Calculated values, PBE+D3(BJ) in GPAW: minimum direct gap and formation energy for 10 crystals of space group P3m1, one row per crystal. Unlike the other columns, the mean atomic mass is not computed but read off the formula.

\begin{tabular}{lrrr}
\hline
crystal & minimum direct gap (eV) & formation energy (eV/atom) & mean atomic mass (u) \\
\hline
CdTe & 1.21 & -0.04 & 120.0 \\
GaIn7TeSe7 & 0.16 & -0.45 & 97.1 \\
Sn5Se9S & 0.77 & -0.39 & 89.1 \\
Mo2TeS3 & 0.95 & -0.79 & 69.3 \\
WMo3TeS7 & 1.15 & -0.88 & 68.6 \\
Ga3InSeS3 & 1.12 & -0.64 & 62.4 \\
MgCdSeS & 1.29 & -1.00 & 61.9 \\
Zr4SeS7 & 0.99 & -1.65 & 55.7 \\
TiPBr & 1.21 & -0.90 & 52.9 \\
MgSiN2 & 1.61 & -0.90 & 20.1 \\
\hline
\end{tabular}

I see a tendency for the mean atomic mass to be higher where the formation energy is higher. MgSiN2 and Zr4SeS7 do not fit the trend: formation energy −0.90 eV/atom against −1.65 eV/atom, yet mean atomic mass 20.1 u against 55.7 u, so the mean atomic mass of MgSiN2 is lower. The formation energy runs from −1.65 eV/atom for Zr4SeS7 up to −0.04 eV/atom for CdTe. Averaged over the 4 crystals that contain tellurium, the formation energy is −0.54 eV/atom. For the rest it is −0.91 eV/atom. These calculations don't tell me whether all of these crystals can actually be made. Some exist only on paper.